The table lists the maximum zone-centre phonon frequency without LO shift and density of 14 crystals that contain silver, as calculated with HSE06 in the unnamed code.

```
crystal	max. phonon at Γ, no LO shift (cm⁻¹)	density (g/cm³)
LiCdAgSiS4 (I-4)	524.7	3.7
LiAl2AgS4 (I-4)	442.3	3.0
Cu5Ag (P4/mmm)	225.6	9.1
AgPt3 (Cu3Au type)	203.5	18.5
Ag3Pd (I4/mmm)	175.2	10.6
Ag3Sn (Pmmn)	155.4	9.6
Ag3Pt (I4/mmm)	174.6	12.8
Al7Ag (Cmmm)	315.2	3.7
Zr3Ag (I4/mmm)	189.5	7.4
MgAg2GeSe4 (I-4)	276.9	5.0
SrGa2Ag3 (P6/mmm)	179.2	7.1
SrAg2S2 (I4_1/amd)	339.5	5.0
Ag5Sn (R32)	152.7	9.8
Cu2Ag (P4/nmm)	214.5	8.9
```

- The maximum zone-centre phonon frequency without LO shift of LiCdAgSiS4, 524.7 cm⁻¹, is the highest value in the table. At the other end, 152.7 cm⁻¹ is obtained for Ag5Sn.
- Crystals with a higher maximum zone-centre phonon frequency without LO shift tend to have a lower density.
- AgPt3 and Ag3Sn go against this. Although the maximum zone-centre phonon frequency without LO shift of AgPt3 (203.5 cm⁻¹) is higher than that of Ag3Sn (155.4 cm⁻¹), a higher density is obtained for AgPt3: 18.5 g/cm³ against 9.6 g/cm³.
- Among the listed crystals, 3 contain sulfur. Their mean maximum zone-centre phonon frequency without LO shift is 435.5 cm⁻¹, against 205.7 cm⁻¹ for the others.